This table holds maximum shift of a host atom and density of states near the Fermi level of 16 point defects in crystals that contain silicon. Each value is a PBEsol result from the unnamed code.

```json
[
  {"crystal": "NbSi2", "crystal structure": "P6_422", "defect": "Nb vacancy, cell of 26 atoms", "max. shift of a host atom (Å)": 0.152, "DOS within 0.4 eV of the Fermi level (states/eV per atom)": 0.3},
  {"crystal": "Ti2SiGe", "crystal structure": "Pm", "defect": "Si vacancy (site 4 of 4), cell of 31 atoms", "max. shift of a host atom (Å)": 0.141, "DOS within 0.4 eV of the Fermi level (states/eV per atom)": 0.7},
  {"crystal": "TiTaSi2", "crystal structure": "P-6m2", "defect": "Ta vacancy, cell of 35 atoms", "max. shift of a host atom (Å)": 0.147, "DOS within 0.4 eV of the Fermi level (states/eV per atom)": 0.5},
  {"crystal": "HfCoNiSi2", "crystal structure": "C2/m", "defect": "Co-on-Hf antisite, cell of 30 atoms", "max. shift of a host atom (Å)": 0.065, "DOS within 0.4 eV of the Fermi level (states/eV per atom)": 0.7},
  {"crystal": "Pt2SiGe", "crystal structure": "Pmc2_1", "defect": "Si-on-Ge antisite, cell of 32 atoms", "max. shift of a host atom (Å)": 0.090, "DOS within 0.4 eV of the Fermi level (states/eV per atom)": 0.3},
  {"crystal": "LaFeSi", "crystal structure": "P4/nmm", "defect": "La vacancy, cell of 23 atoms", "max. shift of a host atom (Å)": 0.057, "DOS within 0.4 eV of the Fermi level (states/eV per atom)": 0.9},
  {"crystal": "Co2PdPtSi4", "crystal structure": "Pm", "defect": "Si-on-Pd antisite, cell of 32 atoms", "max. shift of a host atom (Å)": 0.138, "DOS within 0.4 eV of the Fermi level (states/eV per atom)": 0.3},
  {"crystal": "Hf2SiGeTe2", "crystal structure": "P-4m2", "defect": "Ge-on-Si antisite, cell of 24 atoms", "max. shift of a host atom (Å)": 0.030, "DOS within 0.4 eV of the Fermi level (states/eV per atom)": 0.2},
  {"crystal": "Co3NiSi4", "crystal structure": "R3", "defect": "Ni vacancy, cell of 31 atoms", "max. shift of a host atom (Å)": 0.099, "DOS within 0.4 eV of the Fermi level (states/eV per atom)": 0.3},
  {"crystal": "NiPdSiGe", "crystal structure": "Pm", "defect": "Ni vacancy (site 2 of 2), cell of 31 atoms", "max. shift of a host atom (Å)": 0.156, "DOS within 0.4 eV of the Fermi level (states/eV per atom)": 0.3},
  {"crystal": "HfNi2Si2", "crystal structure": "I4/mmm", "defect": "Hf-on-Ni antisite, cell of 25 atoms", "max. shift of a host atom (Å)": 0.237, "DOS within 0.4 eV of the Fermi level (states/eV per atom)": 0.4},
  {"crystal": "W2MoSi5Ge", "crystal structure": "Cm", "defect": "Ge-on-Si antisite (next to 1 Mo, 5 Si and 4 W), cell of 27 atoms", "max. shift of a host atom (Å)": 0.029, "DOS within 0.4 eV of the Fermi level (states/eV per atom)": 0.1},
  {"crystal": "Ti3VSi4", "crystal structure": "Pmmm", "defect": "V-on-Si antisite (site 1 of 2), cell of 32 atoms", "max. shift of a host atom (Å)": 0.140, "DOS within 0.4 eV of the Fermi level (states/eV per atom)": 0.7},
  {"crystal": "NiSi", "crystal structure": "P2_13", "defect": "H interstitial, cell of 33 atoms", "max. shift of a host atom (Å)": 0.090, "DOS within 0.4 eV of the Fermi level (states/eV per atom)": 0.4},
  {"crystal": "Zr2Nb3SiCN3", "crystal structure": "Cm", "defect": "Nb vacancy (5-fold site), cell of 29 atoms", "max. shift of a host atom (Å)": 0.339, "DOS within 0.4 eV of the Fermi level (states/eV per atom)": 0.4},
  {"crystal": "Si3Ge2SnC2", "crystal structure": "P3m1", "defect": "C vacancy (next to 3 Si and 1 Sn), cell of 31 atoms", "max. shift of a host atom (Å)": 0.629, "DOS within 0.4 eV of the Fermi level (states/eV per atom)": 0.2}
]
```

Across these crystals, density of states near the Fermi level does not follow maximum shift of a host atom in any clear way.